Computed outward shift of the neighbours, density of states near the Fermi level and maximum shift of a host atom across point defects in crystals that contain titanium

Below are the calculated outward shift of the neighbours, density of states near the Fermi level and maximum shift of a host atom of 13 point defects in crystals that contain titanium. All values were obtained with r2SCAN in the unnamed plane-wave code.

```
crystal	crystal structure	defect	mean outward shift of neighbours (Å)	DOS within 0.4 eV of the Fermi level (states/eV per atom)	max. shift of a host atom (Å)
TiNbAl12W2	I4/mmm	Nb-on-W antisite, cell of 32 atoms	0.013	0.21	0.02
Ba3Ti2TaO9	P4/mmm	Ta-on-Ti antisite, cell of 30 atoms	-0.013	0.22	0.07
Hf4TiC2N3	R3m	Ti-on-Hf antisite (site 3 of 4), cell of 30 atoms	-0.030	0.24	0.09
TiTaSi4	Amm2	Si vacancy (site 3 of 4), cell of 29 atoms	-0.023	0.29	0.13
HfTi2CN2	Imm2	N vacancy (site 1 of 2), cell of 29 atoms	0.074	0.33	0.10
Ti4Al2WC3	R3m	W vacancy, cell of 39 atoms	-0.006	0.34	0.07
ZrTi3Si8	Amm2	Ti-on-Si antisite (next to 4 Si, 2 Ti and 2 Zr), cell of 36 atoms	0.050	0.35	0.13
Zr2HfTi2N5	Cm	Ti-on-Zr antisite (site 2 of 2), cell of 30 atoms	-0.047	0.38	0.06
ZrHfTiN3	Imm2	N vacancy (site 1 of 3), cell of 29 atoms	0.053	0.39	0.12
Ti5Ge3O	P6_3/mcm	O vacancy, cell of 35 atoms	0.034	0.56	0.08
Ti3TaSi4	Pmmm	Ti-on-Si antisite (site 2 of 2), cell of 32 atoms	-0.011	0.61	0.17
TiVCo2Si2	Pmn2_1	Si-on-Co antisite (site 2 of 2), cell of 24 atoms	0.123	0.63	0.15
TiPt	Pmma	Ti-on-Pt antisite, cell of 32 atoms	0.052	0.87	0.15
```

As a rule, though with exceptions, the crystals with a larger maximum shift of a host atom also have a higher density of states near the Fermi level. The tendency does not hold for the Si vacancy in TiTaSi4 and the O vacancy in Ti5Ge3O. Although the Si vacancy in TiTaSi4 has the larger maximum shift of a host atom, 0.13 Å compared with 0.08 Å, its density of states near the Fermi level of 0.29 states/eV per atom is lower than the 0.56 states/eV per atom of the O vacancy in Ti5Ge3O. One more deviation occurs between the Ti-on-Hf antisite in Hf4TiC2N3 and the Ti-on-Zr antisite in Zr2HfTi2N5. Despite the larger maximum shift of a host atom of the Ti-on-Hf antisite in Hf4TiC2N3 (0.09 Å, compared with 0.06 Å for the Ti-on-Zr antisite in Zr2HfTi2N5), its density of states near the Fermi level is lower: 0.24 states/eV per atom against 0.38 states/eV per atom. The largest maximum shift of a host atom in the table belongs to the Ti-on-Si antisite in Ti3TaSi4, at 0.17 Å. The smallest maximum shift of a host atom belongs to the Nb-on-W antisite in TiNbAl12W2, at 0.02 Å.